Calculated effective electron mass, density, volume per atom and band gap of crystals that contain magnesium

In Quantum ESPRESSO 7.5, with vdW-DF3-opt2, the effective electron mass, density, volume per atom and band gap were calculated for 8 crystals that contain magnesium, and the table reports the results.

| crystal | electron mass (mₑ) | density (g/cm³) | volume per atom (Å³) | band gap (eV) |
|---|---|---|---|---|
| Mg4ZnSnO6 (P-3m1) | 0.793 | 4.956 | 10.5 | 0.712 |
| Mg2SiGeAs4 (I-4) | 0.089 | 3.812 | 24.5 | 0.919 |
| Mg4ZnHgO6 (P-3m1) | 0.400 | 6.143 | 10.3 | 1.121 |
| MgSc2Se4 (R-3m) | 1.963 | 3.732 | 27.3 | 1.450 |
| MgZnGaAgS4 (I-4) | 0.183 | 3.857 | 21.3 | 1.708 |
| Mg2GaAgS4 (I-42m) | 0.212 | 3.329 | 22.1 | 1.988 |
| Mg4ZnCdO6 (P-3m1) | 0.369 | 5.065 | 10.1 | 2.184 |
| MgMoO4 (I4_1/a) | 1.392 | 4.660 | 10.9 | 2.305 |

The volume per atom and the density tend to move in opposite directions: crystals with a larger volume per atom mostly show a lower density. Compare Mg2SiGeAs4 and Mg2GaAgS4. Although the volume per atom of Mg2SiGeAs4 is larger (24.5 Å³ against 22.1 Å³), its density (3.812 g/cm³) is higher than the 3.329 g/cm³ of Mg2GaAgS4.

In spite of the larger volume per atom of Mg2SiGeAs4, its atoms weigh 56 u on average against 44 u for Mg2GaAgS4, and this makes Mg2SiGeAs4 the denser crystal. The volume per atom ranges from 10.1 Å³ for Mg4ZnCdO6 to 27.3 Å³ for MgSc2Se4. Consider Mg4ZnSnO6 and Mg4ZnHgO6: the volumes per atom are nearly equal, 10.5 Å³ and 10.3 Å³, but the densities are 4.956 g/cm³ and 6.143 g/cm³. The 4 crystals that contain oxygen have a mean volume per atom of 10.4 Å³, the others one of 23.8 Å³.